Calculated Young's modulus, formation energy and maximum zone-centre phonon frequency without LO shift for crystals that contain phosphorus

Using UPET with PET-OMAD-S+D3(BJ), the Young's modulus, formation energy and maximum zone-centre phonon frequency without LO shift were calculated for 10 crystals that contain phosphorus. The table shows the results.

| crystal | Young's modulus (GPa) | formation energy (eV/atom) | max. phonon at Γ, no LO shift (cm⁻¹) |
|---|---|---|---|
| AlIn4Sb3P2 (R3m) | 54 | -0.0106 | 342 |
| In3AsP2 (Imm2) | 76 | -0.1426 | 339 |
| Ga5SbAs2P2 (Cm) | 96 | -0.2527 | 363 |
| Al3SbAsP (Imm2) | 85 | -0.2645 | 408 |
| AlGeP (P3m1) | 107 | -0.2908 | 445 |
| Al5GaSb2P4 (Cm) | 88 | -0.2928 | 441 |
| Al4SbAsP2 (Cm) | 87 | -0.3123 | 428 |
| Ga4InP5 (I-4m2) | 105 | -0.3191 | 378 |
| Al5GaAs2P4 (Cm) | 101 | -0.4326 | 448 |
| Al4AsP3 (Amm2) | 104 | -0.4689 | 437 |

- Of all the crystals listed, AlGeP has the highest Young's modulus (107 GPa) and AlIn4Sb3P2 the lowest (54 GPa).
- In most cases, a crystal with a higher Young's modulus has a lower formation energy.
- AlGeP goes against this tendency. Its Young's modulus is higher than that of Al5GaAs2P4 (107 GPa against 101 GPa), yet its formation energy, -0.2908 eV/atom, is higher than the -0.4326 eV/atom of Al5GaAs2P4.
- Another case to look at is Ga5SbAs2P2 compared with Al4SbAsP2. Although Ga5SbAs2P2 has the higher Young's modulus of the two, at 96 GPa against 87 GPa, its formation energy is higher: -0.2527 eV/atom for Ga5SbAs2P2, -0.3123 eV/atom for Al4SbAsP2.
- The 3 crystals that contain indium have a mean Young's modulus of 78 GPa. For the others, the mean is 95 GPa.